For each of 15 crystals that contain selenium, the formation energy and mean nearest-neighbour distance were calculated with r2SCAN+D3(BJ), using VASP, and are entered in the table.

| crystal | formation energy (eV/atom) | mean nearest-neighbour distance (Å) |
|---|---|---|
| Zr2TeSeS2 (Pm) | -1.58 | 2.634 |
| Hf3TiSe8 (P-3m1) | -1.49 | 2.613 |
| ZrSnSe2S2 (Pm) | -1.05 | 2.591 |
| Mo4SeS7 (Cm) | -1.02 | 2.409 |
| ZrSnSe3S (Pm) | -1.01 | 2.609 |
| NbW3SeS7 (Cm) | -1.01 | 2.418 |
| ZrTaW2Se5S3 (Pm) | -0.94 | 2.494 |
| Ti2Sn2Se3S5 (Pm) | -0.93 | 2.502 |
| GaInSeS (P-6m2) | -0.71 | 2.479 |
| GaInTeSe (P-3m1) | -0.47 | 2.623 |
| NbSn3Se3S5 (P3m1) | -0.42 | 2.618 |
| GaSe (rock salt) | -0.41 | 2.716 |
| GaBiTeSe2 (R3m) | -0.35 | 2.784 |
| GaAgTeSe (R3m) | -0.05 | 2.554 |
| Se2C (R-3c) | 0.67 | 1.694 |

Sorting by formation energy does not put the mean nearest-neighbour distance in any recognisable order. For the 9 entries that contain sulfur, the mean formation energy comes to -0.96 eV/atom, against -0.35 eV/atom for the others. Of all entries, Se2C shows the highest formation energy (0.67 eV/atom) and Zr2TeSeS2 the lowest (-1.58 eV/atom).

Bear in mind that some of these crystals exist only on paper. Calculations like these do not show whether they can be made.